# Crystals of space group Pm-3m that contain carbon: elastic constant C44 and volume per atom

The following table gives elastic constant C44 and volume per atom for each of 12 crystals of space group Pm-3m that contain carbon, as calculated at the r2SCAN level in VASP 6.6.1.

| crystal | C44 (GPa) | volume per atom (Å³) |
|---|---|---|
| HfAg3C | 23.58 | 16.23 |
| Y3TlC | 67.09 | 23.67 |
| Sc3InC | 86.70 | 18.84 |
| Zr4CN3 | 142.81 | 12.31 |
| Hf4CN3 | 158.46 | 11.71 |
| Ta4C3N | 164.22 | 11.03 |
| Zr3VC4 | 168.55 | 12.15 |
| Zr3TaC4 | 186.08 | 12.51 |
| Ti4CN3 | 197.26 | 9.66 |
| NbV3C4 | 200.30 | 9.61 |
| Ti3TaC4 | 200.63 | 10.44 |
| Hf3TaC4 | 205.05 | 12.04 |

Among these crystals, Hf3TaC4 has the highest elastic constant C44 (205.05 GPa), while HfAg3C has the lowest (23.58 GPa). There is a general tendency for the elastic constant C44 to be lower in crystals whose volume per atom is larger. An exception is found in Zr3TaC4 and Hf4CN3. The volume per atom is 12.51 Å³ for Zr3TaC4 and 11.71 Å³ for Hf4CN3, so Zr3TaC4 has the larger volume per atom, while its elastic constant C44, 186.08 GPa, is higher than that of Hf4CN3, 158.46 GPa. The comparison of Hf3TaC4 with Ti4CN3 also runs against the tendency. Although the volume per atom of Hf3TaC4 is larger (12.04 Å³ against 9.66 Å³), its elastic constant C44 of 205.05 GPa is higher than the 197.26 GPa found for Ti4CN3.